Calculated volume per atom and band gap for crystals that contain magnesium

For 13 crystals that contain magnesium, the volume per atom and band gap were calculated with revPBE, using VASP. The results are collected in the table that follows. Unlike the other columns, the mean atomic mass was not calculated but derived from each formula.

| crystal | structure | volume per atom (Å³) | mean atomic mass (u) | band gap (eV) |
|---|---|---|---|---|
| MgSiO3 | R3c | 8.8 | 20 | 4.890 |
| Mg3VO4 | Pm-3m | 9.9 | 23 | 0.620 |
| Mg2MoN2F | P-6m2 | 11.9 | 32 | 0.000 |
| Mg2MoN2Cl | P-6m2 | 13.7 | 35 | 0.000 |
| Mg2MoBrN2 | P-6m2 | 14.5 | 42 | 0.000 |
| Mg2MoIN2 | P-6m2 | 16.1 | 50 | 0.000 |
| LiMg | CsCl type | 20.9 | 16 | 0.000 |
| MgZn5S6 | P3m1 | 21.2 | 45 | 2.126 |
| MgPb2SeS2 | P3m1 | 25.4 | 97 | 0.709 |
| Mg4TeS3 | Cm | 26.2 | 40 | 1.943 |
| Ca2MgGe2Pb | P-4m2 | 29.8 | 76 | 0.000 |
| MgCd3Se4 | Amm2 | 30.0 | 85 | 0.941 |
| Mg4Te2SeS | P3m1 | 30.1 | 58 | 1.793 |

As a rule, though not without exceptions, the mean atomic mass rises with the volume per atom. The tendency does not hold everywhere. For LiMg, the volume per atom is 20.9 Å³, above the 11.9 Å³ of Mg2MoN2F, but the mean atomic mass of LiMg, 16 u, is lower than that of Mg2MoN2F, 32 u. Among these crystals, Mg4Te2SeS has the largest volume per atom, at 30.1 Å³, and MgSiO3 the smallest, at 8.8 Å³. Those 3 crystals that contain selenium average 28.5 Å³ in volume per atom, while the remaining ones average 17.3 Å³.